Young's modulus and bulk modulus for a set of crystals of space group I-42m

The following values of the Young's modulus and bulk modulus refer to 18 crystals of space group I-42m and were obtained from PET-OMat-S calculations performed with UPET.

```json
[
  {"crystal": "Li2CdGeTe4", "Young's modulus (GPa)": 31, "bulk modulus (GPa)": 26.1},
  {"crystal": "Ag3AsSe4", "Young's modulus (GPa)": 32, "bulk modulus (GPa)": 44.5},
  {"crystal": "NaAlHg2S4", "Young's modulus (GPa)": 36, "bulk modulus (GPa)": 44.8},
  {"crystal": "Ga2NiSe4", "Young's modulus (GPa)": 38, "bulk modulus (GPa)": 31.4},
  {"crystal": "GaAgHg2Te4", "Young's modulus (GPa)": 39, "bulk modulus (GPa)": 35.4},
  {"crystal": "ZnCdHg2Te4", "Young's modulus (GPa)": 40, "bulk modulus (GPa)": 35.0},
  {"crystal": "NaAg2PS4", "Young's modulus (GPa)": 41, "bulk modulus (GPa)": 41.6},
  {"crystal": "GaAgHg2Se4", "Young's modulus (GPa)": 42, "bulk modulus (GPa)": 44.9},
  {"crystal": "Na3BiO4", "Young's modulus (GPa)": 42, "bulk modulus (GPa)": 40.5},
  {"crystal": "GaAgHg2S4", "Young's modulus (GPa)": 48, "bulk modulus (GPa)": 53.7},
  {"crystal": "Ga3InSb4", "Young's modulus (GPa)": 61, "bulk modulus (GPa)": 41.6},
  {"crystal": "Zn2AlAgS4", "Young's modulus (GPa)": 71, "bulk modulus (GPa)": 67.0},
  {"crystal": "CaBe3O4", "Young's modulus (GPa)": 113, "bulk modulus (GPa)": 140.6},
  {"crystal": "Al3Co4SiGe4", "Young's modulus (GPa)": 116, "bulk modulus (GPa)": 124.4},
  {"crystal": "Zr2HfSiO8", "Young's modulus (GPa)": 135, "bulk modulus (GPa)": 212.6},
  {"crystal": "BeAl2SiP4", "Young's modulus (GPa)": 139, "bulk modulus (GPa)": 85.1},
  {"crystal": "AlFe6AsN2", "Young's modulus (GPa)": 177, "bulk modulus (GPa)": 131.9},
  {"crystal": "BeAl2SiN4", "Young's modulus (GPa)": 344, "bulk modulus (GPa)": 203.7}
]
```

- Among the crystals listed, BeAl2SiN4 has the highest Young's modulus, at 344 GPa, and Li2CdGeTe4 the lowest, at 31 GPa.
- For most pairs of crystals in the table, the one with the higher bulk modulus also has the higher Young's modulus.
- One departure from this pattern concerns Ag3AsSe4 and ZnCdHg2Te4. The bulk modulus of Ag3AsSe4 is higher (44.5 GPa against 35.0 GPa), while its Young's modulus is lower (32 GPa against 40 GPa).
- Going down the group in the series GaAgHg2S4 48 GPa, GaAgHg2Se4 42 GPa, GaAgHg2Te4 39 GPa, the Young's modulus falls at each step.
- A mean Young's modulus of 199 GPa is found for the 3 entries that contain beryllium, compared with 63 GPa for the rest of the table.